## A comparison of band gaps in crystals that contain scandium

For this report, 6 crystals that contain scandium were studied. Their band gaps, as calculated with B3LYP in Quantum ESPRESSO, are shown in the table. For the relaxation of the crystal structures, PBEsol was used, a different method from the one behind these values. It should be said that the mean atomic mass is taken from the formula and not from the calculations.

```
crystal	mean atomic mass (u)	band gap (eV)
ScAlB2N4 (Pm)	18.7	3.771
ScAlN2 (P-4m2)	25.0	3.921
ScNbO4 (Cmmm)	33.6	3.937
Y2ScAlO6 (R3)	34.6	6.705
YScO3 (R-3)	36.4	6.532
Sc2TaNbO8 (Immm)	41.0	4.088
```

As a rough trend, the mean atomic mass is higher for crystals whose band gap is larger. An exception is Y2ScAlO6: its band gap is larger than that of Sc2TaNbO8 (6.705 eV against 4.088 eV), yet its mean atomic mass is lower (34.6 u against 41.0 u). The band gap ranges from 3.771 eV for ScAlB2N4 up to 6.705 eV for Y2ScAlO6.